Calculated volume per atom and band gap of crystals of space group P-4m2 that contain phosphorus

For 9 crystals of space group P-4m2 that contain phosphorus, I calculated the volume per atom and band gap with PBE as implemented in VASP 6.6.1. The results are collected in the following table. With PBE, calculated band gaps usually come out smaller than experiment. I note that PBE usually overestimates volumes slightly, which makes the densities slightly too low.

```json
[
  {"crystal": "Al5GaP6", "volume per atom (Å³)": 20.89, "band gap (eV)": 1.62},
  {"crystal": "Ga5InP6", "volume per atom (Å³)": 21.75, "band gap (eV)": 1.24},
  {"crystal": "Ga2AsP", "volume per atom (Å³)": 22.26, "band gap (eV)": 0.81},
  {"crystal": "Ga2PN", "volume per atom (Å³)": 15.86, "band gap (eV)": 0.65},
  {"crystal": "Ga4SbP3", "volume per atom (Å³)": 22.93, "band gap (eV)": 0.50},
  {"crystal": "ErGaP2", "volume per atom (Å³)": 25.64, "band gap (eV)": 0.31},
  {"crystal": "Sc3SbP2", "volume per atom (Å³)": 19.81, "band gap (eV)": 0.00},
  {"crystal": "Sc3BP2", "volume per atom (Å³)": 16.33, "band gap (eV)": 0.00},
  {"crystal": "AsP2", "volume per atom (Å³)": 25.43, "band gap (eV)": 0.00}
]
```

Of the crystals in the table, 6 contain gallium. Their mean band gap is 0.85 eV, while that of the others is 0.00 eV. The volume per atom and the band gap do not appear to be related in any clear way here.